# Calculated formation energy, maximum zone-centre phonon frequency without LO shift, mean nearest-neighbour distance and minimum optical phonon frequency of crystals of two elements

The table lists the formation energy, maximum zone-centre phonon frequency without LO shift, mean nearest-neighbour distance and minimum optical phonon frequency of 12 crystals of two elements, calculated with PET-MAD-S 1.6 in UPET 0.3.1.

\begin{tabular}{lrrrrr}
\hline
crystal & structure & formation energy (eV/atom) & max. phonon at Γ, no LO shift (cm⁻¹) & mean nearest-neighbour distance (Å) & min. optical phonon at Γ (cm⁻¹) \\
\hline
NaN3 & I4/mcm & 1.200 & 2365 & 1.70 & -176.7 \\
Zn2Si & cubic Laves & 0.430 & 311 & 2.67 & -121.1 \\
Ga5Hg & P-6m2 & 0.173 & 150 & 2.93 & -27.8 \\
Ti7Nb & Im-3m & 0.121 & 229 & 2.83 & -138.7 \\
Si5Sn & Amm2 & 0.101 & 502 & 2.39 & 61.9 \\
NbW3 & Ama2 & 0.074 & 278 & 2.62 & 101.4 \\
GaSb11 & Cm & 0.036 & 159 & 2.85 & 32.0 \\
RhRu3 & P-6m2 & 0.002 & 240 & 2.64 & 115.3 \\
SiGe7 & Pmm2 & 0.002 & 380 & 2.43 & 73.8 \\
LaMg3 & Fm-3m & -0.126 & 227 & 3.24 & 164.2 \\
CaIn3 & Cu3Au type & -0.406 & 181 & 3.31 & 69.9 \\
LaAu3 & Fm-3m & -0.666 & 116 & 3.06 & 63.9 \\
\hline
\end{tabular}

Crystals with a higher formation energy tend to have a lower minimum optical phonon frequency. The trend does not hold everywhere. Compared with LaAu3, RhRu3 has a higher formation energy (0.002 eV/atom against -0.666 eV/atom), but its minimum optical phonon frequency is higher (115.3 cm⁻¹ against 63.9 cm⁻¹). The formation energy ranges from -0.666 eV/atom for LaAu3 to 1.200 eV/atom for NaN3.

A negative entry in the phonon table should be read as an imaginary frequency. Such a frequency means that this form of the structure is not stable.